I used FLEUR MaX-R8.1 with PW91 to calculate the band gaps for 8 crystals of space group R-3m that contain antimony. The table gives the values I obtained. The crystal structures used here had already been relaxed with PBE. The column with the mean atomic mass only depends on the formula, so it is not a calculated result.

| crystal | band gap (eV) | mean atomic mass (u) |
|---|---|---|
| LiSbF4 | 3.6 | 34 |
| KSbS2 | 1.0 | 56 |
| Sn4BiSb3O14 | 2.1 | 58 |
| Fe2Co4SiSb | 0.0 | 62 |
| Pb4BiSb3O14 | 1.3 | 74 |
| SrAg4Sb2 | 0.0 | 109 |
| Sb | 0.0 | 122 |
| TlSbTe2 | 0.2 | 145 |

When I compared the band gap with the mean atomic mass, a larger band gap was most of the time linked to a lower mean atomic mass. An example that breaks the pattern is TlSbTe2 compared with Fe2Co4SiSb. Its band gap (0.2 eV) is larger than that of Fe2Co4SiSb (0.0 eV), and still its mean atomic mass (145 u) is higher than the 62 u of Fe2Co4SiSb.